Listed below are 15 point defects in crystals that contain boron with their change in volume per atom and distance to the site's neighbours. All values were computed with r2SCAN using VASP.

```
crystal     crystal structure                      defect  change in volume (%)  mean distance to neighbours (Å)
CaB6                    Pm-3m                     8.33% C                -3.500                            1.665
GaBSb2                    R3m                    7.14% Ge                -2.384                            2.305
BP                zinc blende   O-doped, cell of 54 atoms                -0.977                            1.907
MgHfB4                   Pmmm                    12.5% Ti                -0.866                            2.469
GaBP2                   P-4m2                      10% Si                -0.776                            2.237
HfB2                   P6/mmm                      25% Mg                -0.589                            2.504
LaB6                    Pm-3m  Ca-doped, cell of 28 atoms                -0.298                            3.049
FeBO3                    R-3c  Mn-doped, cell of 40 atoms                -0.271                            1.992
K3Nb3B2O12               P31m  Ba-doped, cell of 40 atoms                -0.145                            3.046
TaB2                   P6/mmm                    12.5% Nb                 0.117                            2.440
V5SiB2                 I4/mcm                    12.5% Cl                 1.427                            2.315
ZnIr2B2                I4/mmm  Au-doped, cell of 25 atoms                 2.228                            2.800
WB2                  P6_3/mmc                     12.5% N                 2.633                            1.711
Ru2B3                P6_3/mmc                    16.7% Ga                10.028                            2.223
AlB3N4                  P-4m2                    16.7% Hg                16.724                            2.056
```

The change in volume per atom does not follow the distance to the site's neighbours in any consistent way here. No crystal in the table exceeds Ca-doped LaB6 in distance to the site's neighbours (3.049 Å), and none falls below CaB6 with 8.33% C (1.665 Å). Similar distance to the site's neighbours does not imply similar change in volume per atom: GaBP2 with 10% Si and Ru2B3 with 16.7% Ga have values of distance to the site's neighbours of 2.237 Å and 2.223 Å, yet values of change in volume per atom of -0.776 % and 10.028 %.